Consider the 10 crystals that contain scandium in the table below, whose band gap and mean nearest-neighbour distance have been obtained from PBE calculations run in CP2K. We should add that calculations like these do not establish that all of the crystals can be made. Some of them exist only on paper.

```json
[
  {"crystal": "ScHf2Nb", "structure": "Pmm2", "band gap (eV)": 0.00, "mean nearest-neighbour distance (Å)": 3.06},
  {"crystal": "ScZrPt4", "structure": "F-43m", "band gap (eV)": 0.00, "mean nearest-neighbour distance (Å)": 2.81},
  {"crystal": "Sc2Sn2Se5", "structure": "Cm", "band gap (eV)": 0.71, "mean nearest-neighbour distance (Å)": 2.73},
  {"crystal": "Sc2Ru2SiGe", "structure": "Pmn2_1", "band gap (eV)": 0.00, "mean nearest-neighbour distance (Å)": 2.56},
  {"crystal": "Y3Sc2InN6", "structure": "P2/m", "band gap (eV)": 0.59, "mean nearest-neighbour distance (Å)": 2.34},
  {"crystal": "Sc2CS", "structure": "R3m", "band gap (eV)": 0.83, "mean nearest-neighbour distance (Å)": 2.22},
  {"crystal": "ScBiO3", "structure": "cubic perovskite", "band gap (eV)": 0.53, "mean nearest-neighbour distance (Å)": 2.21},
  {"crystal": "Ca2ScNbO6", "structure": "Pmm2", "band gap (eV)": 2.42, "mean nearest-neighbour distance (Å)": 2.02},
  {"crystal": "LaScTa2O8", "structure": "C2", "band gap (eV)": 3.63, "mean nearest-neighbour distance (Å)": 1.97},
  {"crystal": "ScZnAlO4", "structure": "R3m", "band gap (eV)": 3.16, "mean nearest-neighbour distance (Å)": 1.95}
]
```

Of all the crystals in the table, ScHf2Nb has the largest mean nearest-neighbour distance, 3.06 Å, and ScZnAlO4 the smallest, 1.95 Å. Broadly speaking, the crystals with a larger mean nearest-neighbour distance are those with a smaller band gap, though the link is a tendency rather than a rule. A case that runs against it is Sc2Sn2Se5, whose mean nearest-neighbour distance of 2.73 Å exceeds the 2.21 Å of ScBiO3, while its band gap of 0.71 eV is larger than the value for ScBiO3, 0.53 eV.